Crystals of space group Pm, with effective electron mass, static permittivity, refractive index and longitudinal speed of sound

We calculated the effective electron mass, static permittivity, refractive index and longitudinal speed of sound of 7 crystals of space group Pm with PBE, using the unnamed plane-wave code. The table collects the results.

| crystal | electron mass (mₑ) | static relative permittivity | long-wavelength refractive index | longitudinal speed of sound (km/s) |
|---|---|---|---|---|
| Si5GeN8 | 0.46 | 8.51 | 2.10 | 10.3 |
| Si4GeSnN8 | 0.41 | 9.75 | 2.18 | 8.6 |
| HfSi4GeN8 | 0.51 | 9.58 | 2.23 | 7.6 |
| Si3Ge2SnN8 | 0.36 | 10.25 | 2.23 | 7.7 |
| Si4GePbN8 | 0.51 | 11.86 | 2.36 | 7.1 |
| ZrAsPS6 | 0.75 | 11.07 | 2.57 | 3.3 |
| Si7SnC8 | 0.36 | 11.08 | 2.74 | 10.4 |

Crystals with a larger effective electron mass mostly have a lower longitudinal speed of sound. Si3Ge2SnN8 and Si5GeN8 are one counterexample. The effective electron mass of Si5GeN8 (0.46 mₑ) is larger than that of Si3Ge2SnN8 (0.36 mₑ), but the longitudinal speed of sound of Si5GeN8 (10.3 km/s) is higher than that of Si3Ge2SnN8 (7.7 km/s). Mean effective electron mass: 0.38 mₑ for the 3 crystals that contain tin, 0.56 mₑ for all others.